This entry holds the elastic constant C12, mean nearest-neighbour distance and formation energy of 8 crystals of space group R-3m that contain oxygen, as calculated with SevenNet-l3i5 in SevenNet 0.13.0.

```
crystal	C12 (GPa)	mean nearest-neighbour distance (Å)	formation energy (eV/atom)
Sc3AlCd2O8	116	2.0550	-2.71
Mg2Sc3AlO8	99	2.0076	-3.17
ScAlSiO	90	2.1236	-1.40
Mg3ZnO4	90	2.1280	-2.35
In2CO	88	2.3801	0.02
AlGa3Ag4O8	78	2.0130	-1.41
EuAgO2	58	2.1378	-1.78
KBiO2	46	2.5469	-1.31
```

There is a tendency for the formation energy to go down as the elastic constant C12 goes up, with some exceptions. The tendency does not hold for ScAlSiO and EuAgO2. Although ScAlSiO has the higher elastic constant C12, 90 GPa compared with 58 GPa, its formation energy of -1.40 eV/atom is higher than the -1.78 eV/atom of EuAgO2. Averaged over the 3 crystals that contain scandium, the elastic constant C12 is 102 GPa. For the rest it is 72 GPa.